Consider the following 14 crystals that contain gold. Their Fermi velocity and density of states near the Fermi level were calculated using FLEUR at the LDA level, and the results are given in the table. The crystal structures had been relaxed beforehand with PBEsol. We should add that the mean atomic mass comes from the formula of each crystal rather than from the calculations.

```
crystal,structure,mean atomic mass (u),mean Fermi velocity (×10⁵ m/s),DOS within 0.2 eV of the Fermi level (states/eV per atom)
Hf2Au,I4/mmm,184.7,4.892,0.4
BaAu2,P6/mmm,177.1,6.090,0.3
InAu,Imma,155.9,10.224,0.3
InCuAu2,P3m1,143.1,8.710,0.3
YAu,CsCl type,142.9,6.004,0.6
InAuSb2,P3m1,138.8,6.532,0.5
AuPd2,Immm,136.6,2.992,1.3
InAuPdSb,P3m1,135.0,8.263,0.4
LiAu2,P6/mmm,133.6,11.629,0.3
AlAu,Cmmm,112.0,12.680,0.2
LiAu,NiAs type,102.0,8.241,0.2
Ga3Au,Amm2,101.5,10.277,0.4
CuAuO2,R-3m,73.1,3.339,0.5
Li2AuGe,F-43m,70.9,9.701,0.3
```

As a general tendency, where the Fermi velocity is higher, the density of states near the Fermi level is lower. Compare Ga3Au with LiAu: Ga3Au has the higher Fermi velocity, 10.277 ×10⁵ m/s as against 8.241 ×10⁵ m/s, and yet its density of states near the Fermi level (0.4 states/eV per atom) is higher than that of LiAu (0.2 states/eV per atom). Comparing InAuPdSb with BaAu2 gives another exception. Although InAuPdSb has the higher Fermi velocity, at 8.263 ×10⁵ m/s against 6.090 ×10⁵ m/s, its density of states near the Fermi level of 0.4 states/eV per atom is higher than the 0.3 states/eV per atom found for BaAu2. Of the crystals listed, 3 contain lithium. Their mean Fermi velocity is 9.857 ×10⁵ m/s, against 7.273 ×10⁵ m/s for the others. Looking down the Fermi velocity column, the values run from 2.992 ×10⁵ m/s for AuPd2 up to 12.680 ×10⁵ m/s for AlAu.